## Crystals that contain scandium compared by refractive indices at 589 nm with excitons

We calculated the refractive indices at 589 nm with excitons of 11 crystals that contain scandium with HSE06+BSE, running the calculations in VASP 6.6.1. The table gathers the results. The structures used here were relaxed beforehand with HSE06, another method. Note the difference in origin: the mean atomic mass follows from the formula, not from the calculations.

\begin{tabular}{lrr}
\hline
crystal & refractive index at 589 nm, with excitons & mean atomic mass (u) \\
\hline
Sc2Sn2O7 (C2/m) & 2.007 & 40 \\
Y2ScAlO6 (C2/m) & 2.083 & 35 \\
ScAlO3 (R-3c) & 2.091 & 24 \\
ScVO4 (I4\_1/amd) & 2.302 & 27 \\
ScAlN2 (Cmmm) & 2.403 & 25 \\
Sc2InCu3O6 (C2/m) & 2.416 & 41 \\
ScAlN2 (P-4m2) & 2.468 & 25 \\
ScB3N4 (P-43m) & 2.493 & 17 \\
Sc3AlN4 (P-43m) & 2.568 & 27 \\
ScN (P4\_2/mnm) & 2.592 & 29 \\
ScTaPb2O6 (P2\_1/c) & 2.627 & 74 \\
\hline
\end{tabular}

Start by finding the ends of the range. ScTaPb2O6 has the highest refractive index at 589 nm with excitons in the table, 2.627, and Sc2Sn2O7 has the lowest refractive index at 589 nm with excitons, 2.007. Plotting refractive index at 589 nm with excitons against mean atomic mass for these crystals would give no clear trend. Group the crystals by whether they contain oxygen. The 6 that do have a mean refractive index at 589 nm with excitons of 2.254, the others one of 2.505.